The values in the table were not taken from experiment but calculated with HSE06 in VASP: they gave the net spin moments per atom of 11 crystals of two elements. All crystal structures had been relaxed beforehand with PBE. The mean atomic mass in the table was not a result of the calculations but followed directly from the formula.

<table>
<tr><th>crystal</th><th>mean atomic mass (u)</th><th>net moment per atom (μB)</th></tr>
<tr><td>HoS (rock salt)</td><td>98</td><td>2.0</td></tr>
<tr><td>MnTe (rock salt)</td><td>91</td><td>2.5</td></tr>
<tr><td>GdN (rock salt)</td><td>86</td><td>3.5</td></tr>
<tr><td>NdO (rock salt)</td><td>80</td><td>1.8</td></tr>
<tr><td>MnSe (rock salt)</td><td>67</td><td>2.5</td></tr>
<tr><td>CoO (rock salt)</td><td>37</td><td>1.5</td></tr>
<tr><td>Co3O4 (Fd-3m)</td><td>34</td><td>0.0</td></tr>
<tr><td>CrN (rock salt)</td><td>33</td><td>1.5</td></tr>
<tr><td>VF2 (rutile)</td><td>30</td><td>1.0</td></tr>
<tr><td>MnO2 (fluorite)</td><td>29</td><td>1.0</td></tr>
<tr><td>VO2 (P4_2/mnm)</td><td>28</td><td>0.3</td></tr>
</table>

Crystals with a larger net spin moment per atom mostly had a higher mean atomic mass as well, though the tendency was not strict. For MnO2 compared with Co3O4, the tendency was reversed. The net spin moment per atom was 1.0 μB against 0.0 μB, while the mean atomic mass was 29 u against 34 u, so MnO2 had the larger net spin moment per atom and still the lower mean atomic mass. We split the table into the 5 crystals that contain oxygen and the others. The mean net spin moment per atom was 0.9 μB for the first group and 2.2 μB for the second.